I used VASP 6.6.1 with r2SCAN to calculate the outward shift of the neighbours, maximum shift of a host atom and maximum atomic spin moment of 12 point defects in crystals that contain phosphorus. The table collects the results.

\begin{tabular}{lrrrrr}
\hline
crystal & crystal structure & defect & mean outward shift of neighbours (Å) & max. shift of a host atom (Å) & max. spin moment of an atom (μB) \\
\hline
Al6As5P & Pm & As-on-Al antisite (site 5 of 6), cell of 24 atoms & 0.122 & 0.15 & 0.00 \\
Ga3In3AsP5 & P3m1 & P-on-Ga antisite (site 2 of 3), cell of 36 atoms & 0.028 & 0.17 & 0.00 \\
Al4SbAs2P & I-4 & As vacancy (site 2 of 2), cell of 31 atoms & -0.184 & 0.25 & 0.04 \\
Al4As3P & P-43m & P vacancy, cell of 31 atoms & -0.140 & 0.14 & 0.05 \\
Al3GaP4 & Amm2 & P vacancy (next to 4 Al), cell of 31 atoms & -0.155 & 0.34 & 0.08 \\
Al7As6P & R3m & As vacancy (site 6 of 6), cell of 41 atoms & -0.263 & 0.42 & 0.09 \\
KLi2PS4 & I-42m & S-on-P antisite, cell of 32 atoms & 0.095 & 0.10 & 0.12 \\
Li14P2N6O3 & P-3 & Li vacancy (9-fold site), cell of 24 atoms & -0.063 & 0.35 & 0.15 \\
NaPSe2 & C2/m & P-on-Se antisite (4-fold site), cell of 32 atoms & -0.132 & 0.24 & 0.16 \\
KSnP & P6\_3mc & Sn vacancy, cell of 23 atoms & -0.113 & 0.15 & 0.26 \\
Al5GaP6 & Cm & Al vacancy (site 2 of 5), cell of 35 atoms & 0.009 & 0.03 & 0.29 \\
BPO4 & I-4 & B vacancy, cell of 29 atoms & 0.111 & 0.19 & 0.53 \\
\hline
\end{tabular}

In these data the maximum atomic spin moment shows no clear dependence on the outward shift of the neighbours. Averaged over the 5 crystals that contain arsenic, the maximum atomic spin moment is 0.04 μB. For the rest it is 0.23 μB.